Data set: bulk modulus and mean nearest-neighbour distance of crystals of two elements

The data set covers 8 crystals of two elements. Their bulk modulus and mean nearest-neighbour distance are computed values, from optB88-vdW calculations run in SIESTA 5.4.2. Unlike the other columns, the mean atomic mass comes straight from the composition and involves no calculation of the crystal.

| crystal | bulk modulus (GPa) | mean nearest-neighbour distance (Å) | mean atomic mass (u) |
|---|---|---|---|
| ZrO2 (P4_2/nmc) | 173.6 | 2.0911 | 41 |
| TeS3 (Im-3m) | 74.1 | 2.7906 | 56 |
| SrF2 (fluorite) | 72.8 | 2.5255 | 42 |
| TiS2 (P6_3mc) | 43.6 | 2.4354 | 37 |
| KAs2 (cubic Laves) | 42.2 | 3.1595 | 63 |
| SnO (P4/nmm) | 36.1 | 2.2836 | 67 |
| CoCl2 (R-3m) | 29.7 | 2.4437 | 43 |
| PbO (P4/nmm) | 28.8 | 2.3786 | 112 |

Of the crystals listed, ZrO2 has the smallest mean nearest-neighbour distance (2.0911 Å) and KAs2 the largest (3.1595 Å). There is no discernible trend connecting mean atomic mass with mean nearest-neighbour distance in this set.